For 10 crystals of space group Cmmm that contain sulfur, we calculated the density of states near the Fermi level and formation energy. The calculations used PBEsol and were carried out in GPAW 26.7.0. The calculations did not produce the mean atomic mass. It follows from the formula of each crystal.

\begin{tabular}{lrrr}
\hline
crystal & DOS within 0.2 eV of the Fermi level (states/eV per atom) & mean atomic mass (u) & formation energy (eV/atom) \\
\hline
HfWS4 & 0.664 & 81.76 & -0.892 \\
NbMoS4 & 0.655 & 52.85 & -0.771 \\
TaSnS4 & 0.279 & 71.32 & -0.610 \\
NbSnS4 & 0.329 & 56.64 & -0.599 \\
Cd3SnS4 & 0.145 & 73.02 & -0.527 \\
VSnS4 & 0.405 & 49.65 & -0.486 \\
CoPb3S4 & 0.543 & 101.10 & -0.287 \\
AlAsS4 & 0.490 & 38.36 & -0.249 \\
MoPbS4 & 0.454 & 71.90 & -0.192 \\
RuPbS4 & 0.936 & 72.75 & -0.013 \\
\hline
\end{tabular}

- The formation energy is highest for RuPbS4 (-0.013 eV/atom) and lowest for HfWS4 (-0.892 eV/atom).
- For this set of crystals, the formation energy does not track the density of states near the Fermi level.
- In VSnS4 -0.486 eV/atom, NbSnS4 -0.599 eV/atom, TaSnS4 -0.610 eV/atom, a single element moves down its group. The formation energy drops steadily along the way.